For 8 films that contain selenium, work function and mean nearest-neighbour distance were calculated with PBE, using Quantum ESPRESSO 7.5. The results are tabulated below.

```
crystal            crystal structure                     film  work function (eV)  mean nearest-neighbour distance (Å)
LaSe(001)                  rock salt                    9.2 Å               2.322                               2.9673
TeSe2(001)                         –  10 Å, Se at the surface               5.500                               2.7881
LuSe(110)                  rock salt                    8.0 Å               3.339                               2.7772
Cr3Se4(001)                     C2/m                   17.2 Å               4.860                               2.4928
Ta2Se2O3(010)                      –  13 Å, Se at the surface               4.330                               2.1128
Ti3Sn3Se2O10(010)                  –  10 Å, Se at the surface               5.513                               2.0673
Ti3Nb3Se2O10(100)                  –  10 Å, Se at the surface               5.057                               2.0421
Ge3Pb3Se2O10(010)                  –  10 Å, Se at the surface               5.853                               2.0416
```

Work function is largest for Ge3Pb3Se2O10(010), at 5.853 eV, and smallest for LaSe(001), at 2.322 eV. Crystals with a larger mean nearest-neighbour distance mostly have a smaller work function.

TeSe2(001) and Ta2Se2O3(010) go against this tendency. TeSe2(001) has the larger mean nearest-neighbour distance (2.7881 Å against 2.1128 Å), yet its work function is larger: 5.500 eV against 4.330 eV. For the 4 crystals that contain oxygen, the mean work function comes to 5.188 eV. The other crystals give 4.005 eV.